## Computed Young's modulus, bulk modulus, c-axis phonon-limited resistivity at 300 K and transverse speed of sound: crystals of space group P4mm

For 12 crystals of space group P4mm, the Young's modulus, bulk modulus, c-axis phonon-limited resistivity at 300 K and transverse speed of sound were calculated with PBEsol. The calculations were run in the unnamed plane-wave code, and the results are collected in the table.

```
crystal    Young's modulus (GPa)  bulk modulus (GPa)  c-axis phonon-limited resistivity at 300 K (μΩ cm)  transverse speed of sound (km/s)
TaAl3Ru2                   276.6              193.40                                                93.5                              3.49
TiAlWMo                    247.0              191.53                                                53.2                              3.18
TiMoGe2                    231.8              166.29                                                47.9                              3.40
TiTaAlRh                   221.4              168.61                                                47.3                              3.00
TaAlCoNi                   250.8              208.83                                                24.5                              3.00
ZrHf2TiN4                  418.8              276.35                                                20.5                              4.03
Al3NiRhIr                  233.8              209.31                                                14.9                              3.07
CuAgIrRu                   272.2              214.82                                                12.6                              2.76
Al3CoNiRu                  280.4              191.70                                                10.9                              4.04
Al3NiAgIr                  180.2              158.19                                                10.2                              2.78
CuPtIrRu                   378.5              279.95                                                 9.0                              2.96
TaW2Mo                     334.4              283.58                                                 3.9                              2.77
```

In general, the bulk modulus is higher where the Young's modulus is higher. This does not hold for every pair. Al3CoNiRu has a higher Young's modulus than Al3NiRhIr (280.4 GPa against 233.8 GPa), but a lower bulk modulus (191.70 GPa against 209.31 GPa). Averaged over the 7 crystals that contain aluminium, the bulk modulus is 188.80 GPa. For the remaining crystals, the average is 244.20 GPa.